**Crystals that contain titanium: computed elastic constant C33 and volume per atom**

r2SCAN calculations with the unnamed code were performed for 10 crystals that contain titanium, and the resulting elastic constant C33 and volume per atom are given in the table.

| crystal | structure | C33 (GPa) | volume per atom (Å³) |
|---|---|---|---|
| TiAlCu | I4mm | 185.4 | 14.3 |
| Li5TiAs2N | P4/mmm | 224.8 | 13.7 |
| Ti2NbAl5 | P4/mmm | 228.6 | 15.9 |
| Ti3Ru2 | I4/mmm | 336.2 | 14.8 |
| TiRuO4 | P-42_1m | 341.0 | 10.4 |
| TiMoN | R3m | 443.6 | 12.1 |
| ZrTiC2 | P4/mmm | 492.6 | 11.7 |
| TiO2 | rutile | 516.9 | 10.4 |
| ZrTi2TaN4 | P4mm | 563.3 | 10.5 |
| TiVCN | P3m1 | 652.0 | 9.2 |

In most cases, the volume per atom is smaller where the elastic constant C33 is higher. This tendency is not followed by Ti2NbAl5 and TiAlCu. Although the elastic constant C33 of Ti2NbAl5 is higher (228.6 GPa against 185.4 GPa), its volume per atom of 15.9 Å³ is larger than the 14.3 Å³ of TiAlCu. The upper end of the elastic constant C33 range is occupied by TiVCN (652.0 GPa) and the lower end by TiAlCu (185.4 GPa). Similar elastic constants C33 are obtained for Ti3Ru2 and TiRuO4 (336.2 GPa against 341.0 GPa), whereas their volumes per atom are clearly distinct (14.8 Å³ against 10.4 Å³).

Calculations of this kind do not indicate whether all of the listed crystals can be prepared, and some have been proposed only in theory.